Outward shift of the neighbours, maximum shift of a host atom and defect formation energy of point defects in crystals that contain zinc

Listed: 13 point defects in crystals that contain zinc, with their outward shift of the neighbours, maximum shift of a host atom and defect formation energy from SevenNet-0 calculations in SevenNet.

```
crystal     crystal structure                                                      defect  mean outward shift of neighbours (Å)  max. shift of a host atom (Å)  defect formation energy (eV)
ZnTe                 wurtzite                         Zn-on-Te antisite, cell of 36 atoms                                 -0.03                          0.036                           3.0
TiZn                CsCl type                         Ti-on-Zn antisite, cell of 32 atoms                                  0.04                          0.079                           0.6
ZnCdGe2O6                  R3                         Cd-on-Zn antisite, cell of 40 atoms                                  0.11                          0.116                           0.6
Mg7Zn                   P-6m2           Zn-on-Mg antisite (site 1 of 3), cell of 48 atoms                                 -0.06                          0.167                           0.0
ZnGaTlO4                  R3m                                Tl vacancy, cell of 27 atoms                                  0.17                          0.202                           5.0
ZnHg2TeS2                Imm2                         Hg-on-Te antisite, cell of 30 atoms                                  0.13                          0.204                           1.1
ZnIn6GeN8                P3m1                   N vacancy (site 3 of 4), cell of 31 atoms                                 -0.03                          0.217                           0.9
MgZn5O6                    Cm                   O vacancy (site 6 of 6), cell of 35 atoms                                 -0.14                          0.256                           5.0
ZnSnO3                    R32                   O vacancy (site 2 of 2), cell of 39 atoms                                  0.05                          0.270                           3.6
Zn2Hg2SeS3               P3m1  Se-on-Hg antisite (next to 3 S and 1 Se), cell of 32 atoms                                 -0.04                          0.315                           1.3
ZnSiO3                    R32                   O vacancy (2-fold site), cell of 39 atoms                                  0.31                          0.330                           5.2
MgZnO2                   R-3m                                 O vacancy, cell of 27 atoms                                 -0.10                          0.330                           5.7
Mg2ZnO3                P2_1/m         O vacancy (next to 5 Mg and 1 Zn), cell of 23 atoms                                 -0.02                          0.607                           6.4
```

In most cases, the crystal with the larger maximum shift of a host atom also has the higher defect formation energy. This does not hold for the Se-on-Hg antisite in Zn2Hg2SeS3 and the Tl vacancy in ZnGaTlO4. The maximum shift of a host atom of the Se-on-Hg antisite in Zn2Hg2SeS3, 0.315 Å, exceeds the 0.202 Å of the Tl vacancy in ZnGaTlO4, but the defect formation energy of the Se-on-Hg antisite in Zn2Hg2SeS3 is lower: 1.3 eV against 5.0 eV.

The defects are neutral, and their energies are for atoms exchanged with the pure elements.